**Table of effective hole mass and band gap for crystals that contain tantalum**

The table lists the effective hole mass and band gap of 12 crystals that contain tantalum, calculated with LDA in GPAW 26.7.0. The geometries used here come from earlier relaxations with PBEsol. Unlike the other columns, the mean atomic mass is fixed by the formula alone.

```
crystal,structure,hole mass (mₑ),mean atomic mass (u),band gap (eV)
YTaGe2O8,I-4m2,2.5,45,3.581
TaVO5,P2_1/m,2.5,45,1.399
Ca3Ta4SnO14,R-3m,2.5,54,1.266
YTaSi2O8,I-4m2,2.4,38,3.383
Li2TaNbO6,P4/m,1.7,38,1.975
Ta3VS10,Pm,1.5,65,0.460
TaSbO5,Pmmm,1.4,55,0.557
Sr2TaAlO6,P4/mmm,1.2,48,0.991
Ta2SbAsO8,P1,1.1,57,2.327
TaVS5,P2_1/m,1.1,56,0.447
CaTa2SnO7,Imma,0.9,58,1.008
TaNbN2,Imm2,0.2,75,0.390
```

Averaged over the 9 crystals that contain oxygen, the effective hole mass is 1.8 mₑ. For the rest it is 0.9 mₑ. There is a tendency for the mean atomic mass to be lower when the effective hole mass is larger. Ca3Ta4SnO14 and Li2TaNbO6 go against this tendency. Ca3Ta4SnO14 has the larger effective hole mass (2.5 mₑ against 1.7 mₑ), yet its mean atomic mass is higher: 54 u against 38 u. With LDA, calculated band gaps tend to come out smaller than measured values. Keep in mind that such calculations do not show whether a crystal can be made. Some of the crystals listed exist only on paper.